**Calculated Young's modulus, Poisson's ratio, density of states near the Fermi level and longitudinal speed of sound of crystals of three elements**

We calculate the Young's modulus, Poisson's ratio, density of states near the Fermi level and longitudinal speed of sound of 11 crystals of three elements with LDA, using VASP 6.6.1, and collect the results in the table below.

| crystal | Young's modulus (GPa) | Poisson's ratio | DOS within 0.2 eV of the Fermi level (states/eV per atom) | longitudinal speed of sound (km/s) |
|---|---|---|---|---|
| WMoN2 (Pmm2) | 461.91 | 0.31 | 0.5 | 7.0 |
| TiTaSi2 (Pmmm) | 198.36 | 0.31 | 0.5 | 5.8 |
| ScInCu2 (Heusler) | 142.39 | 0.31 | 0.4 | 5.0 |
| PtIrSi2 (Pmn2_1) | 281.41 | 0.30 | 0.1 | 5.4 |
| MnCo2Ge (Heusler) | 274.93 | 0.31 | 0.4 | 6.5 |
| TiTaW2 (Cmm2) | 209.82 | 0.35 | 1.1 | 4.7 |
| Ta2WN3 (R32) | 571.70 | 0.26 | 0.3 | 6.6 |
| HfTi2Fe (P4/mmm) | 155.74 | 0.33 | 1.1 | 5.0 |
| InTlSe2 (I4/mcm) | 43.60 | 0.29 | 0.3 | 2.8 |
| BaFeO3 (cubic perovskite) | 275.65 | 0.25 | 0.2 | 6.9 |
| TiNbSi2 (Pmmm) | 173.34 | 0.32 | 0.6 | 6.7 |

For the 4 crystals that contain titanium, the mean density of states near the Fermi level is 0.8 states/eV per atom. For all others it is 0.3 states/eV per atom. As a rule, where the density of states near the Fermi level is higher, the Poisson's ratio is higher too. The tendency does not hold for Ta2WN3 and PtIrSi2. With 0.3 states/eV per atom against 0.1 states/eV per atom, Ta2WN3 has the higher density of states near the Fermi level, yet its Poisson's ratio (0.26) is lower than that of PtIrSi2 (0.30).